## Calculated maximum gap near the Fermi level and defect formation energy for point defects in crystals that contain molybdenum

Here we look at 12 point defects in crystals that contain molybdenum. Their maximum gap near the Fermi level and defect formation energy were calculated with rev-vdW-DF2 in VASP 6.6.1 and are given in the table.

```
crystal      crystal structure                                            defect  max. gap near the Fermi level (eV)  defect formation energy (eV)
W2Mo2Te5Se3               P3m1  W-on-Mo antisite (site 1 of 2), cell of 36 atoms                                0.58                           0.5
W3MoS8                    Pmm2   S-on-W antisite (site 1 of 3), cell of 24 atoms                                0.30                           5.7
WMoTe3S                   P3m1                Mo-on-S antisite, cell of 24 atoms                                0.24                           5.1
MoS2                  P6_3/mmc                       S vacancy, cell of 23 atoms                                0.26                           3.2
WMo3S8                    Pmm2  W-on-Mo antisite (site 1 of 3), cell of 24 atoms                                0.86                           0.2
W3MoSe8                   Pmm2        Se vacancy (site 2 of 4), cell of 23 atoms                                0.57                           3.1
WMo3SeS7                    Cm  Se-on-S antisite (site 7 of 7), cell of 24 atoms                                0.82                           0.6
W3MoTe8                   Pmm2  Mo-on-W antisite (site 2 of 3), cell of 24 atoms                                0.78                          -0.6
Mo2SeS3                  P-6m2         S vacancy (site 2 of 3), cell of 35 atoms                                0.20                           3.3
WMoTe2Se2                P-6m2                 Li interstitial, cell of 25 atoms                                0.71                          -0.1
W3MoSe3S5                   Pm  S-on-Se antisite (next to 3 W), cell of 24 atoms                                0.93                          -0.6
WMoTe4                   P-6m2                 Li interstitial, cell of 25 atoms                                0.61                           0.0
```

- The defect formation energy and the maximum gap near the Fermi level mostly move in opposite directions here.
- Not every pair fits. The Se-on-S antisite in WMo3SeS7 has a defect formation energy of 0.6 eV and the Li interstitial in WMoTe4 one of 0.0 eV, so the defect formation energy of the Se-on-S antisite in WMo3SeS7 is higher, but the maximum gap near the Fermi level of the Se-on-S antisite in WMo3SeS7 is larger: 0.82 eV, compared with 0.61 eV for the Li interstitial in WMoTe4.
- A similar exception appears for the S-on-W antisite in W3MoS8 and the S vacancy in Mo2SeS3. Here the defect formation energy of the S-on-W antisite in W3MoS8 is higher, 5.7 eV against 3.3 eV for the S vacancy in Mo2SeS3, but the maximum gap near the Fermi level of the S-on-W antisite in W3MoS8 is larger: 0.30 eV compared with 0.20 eV.

The defect energies are for neutral defects, with atoms exchanged with the pure elements.